The table reports formation energy and lattice parameter a for 9 crystals of space group P6_222 that contain carbon. These values were not measured but calculated, with PBE in VASP.

```
crystal  formation energy (eV/atom)  a (Å)
WC2                           1.211   4.12
MoC2                          1.170   4.09
MgNiC                         0.312   4.92
MgCoC                         0.284   4.90
LaMn2C                        0.154   5.19
LaAl2C                       −0.019   5.44
TmCo2C                       −0.277   4.88
LuNi2C                       −0.348   4.86
CO2                          −0.611   4.29
```

For the crystals considered here, formation energy and lattice parameter a vary largely independently of each other.